### Values of substitution energy and change in volume per atom for aluminium-doped crystals

Each row holds one of 10 aluminium-doped crystals. The columns give substitution energy and change in volume per atom. The values come from calculations with r2SCAN in the unnamed plane-wave code.

```
crystal    crystal structure                      defect  substitution energy (eV)  change in volume (%)
Sc3InN4                 C2/m  Al-doped, cell of 48 atoms                    -2.321                 -1.46
YGa2N3                  P3m1  Al-doped, cell of 24 atoms                    -1.736                 -0.69
Pt2SiGe                   Pm  Al-doped, cell of 32 atoms                    -1.461                 -0.45
CuGe2As3                  Cc  Al-doped, cell of 36 atoms                    -0.955                 -0.36
Cd4Te3S                 Pmm2  Al-doped, cell of 32 atoms                     0.817                 -0.17
Mg2Ga3Ru                R-3m  Al-doped, cell of 24 atoms                    -0.122                  0.03
Co                       hcp  Al-doped, cell of 36 atoms                    -0.500                  1.04
Ca5Si3                I4/mcm  Al-doped, cell of 32 atoms                     1.011                  1.29
FeCoNi2B4                 Pm  Al-doped, cell of 32 atoms                     0.992                  1.70
AgBC4N4                P-43m  Al-doped, cell of 40 atoms                    -0.088                  5.47
```

In most pairs of crystals, the one with the larger change in volume per atom also has the higher substitution energy. One exception is Al-doped Co. Its change in volume per atom of 1.04 % exceeds the -0.17 % of Al-doped Cd4Te3S. Its substitution energy, -0.500 eV, is nevertheless lower than the 0.817 eV of Al-doped Cd4Te3S.

Defect energies are given for neutral defects. The reference for exchanged atoms is the pure elements.